## Crystals that contain zirconium: calculated refractive index at 589 nm and minimum direct gap

The refractive index at 589 nm and minimum direct gap given here for 7 crystals that contain zirconium were obtained by calculation, with PBEsol as the method and VASP as the code.

| crystal | refractive index at 589 nm | minimum direct gap (eV) |
|---|---|---|
| Zr3HfO8 (I-42m) | 2.4 | 4.1 |
| ZrWMoO8 (Cm) | 2.3 | 2.8 |
| ZrSnPb2O6 (P4/mmm) | 2.8 | 2.4 |
| PbZrO3 (cubic perovskite) | 2.9 | 2.4 |
| ZrGeO3 (cubic perovskite) | 3.5 | 1.8 |
| ZrGe2SnO6 (P4/mmm) | 3.3 | 1.6 |
| ZrZnCu2Se4 (I-42m) | 4.3 | 0.8 |

Of the crystals in the table, ZrZnCu2Se4 has the highest refractive index at 589 nm, at 4.3, and ZrWMoO8 the lowest refractive index at 589 nm, at 2.3. The two properties tend to move in opposite directions: where the minimum direct gap is larger, the refractive index at 589 nm is usually lower. A counterexample appears with Zr3HfO8 and ZrWMoO8: with 4.1 eV against 2.8 eV, Zr3HfO8 has the larger minimum direct gap, and still its refractive index at 589 nm is higher, at 2.4 compared with 2.3.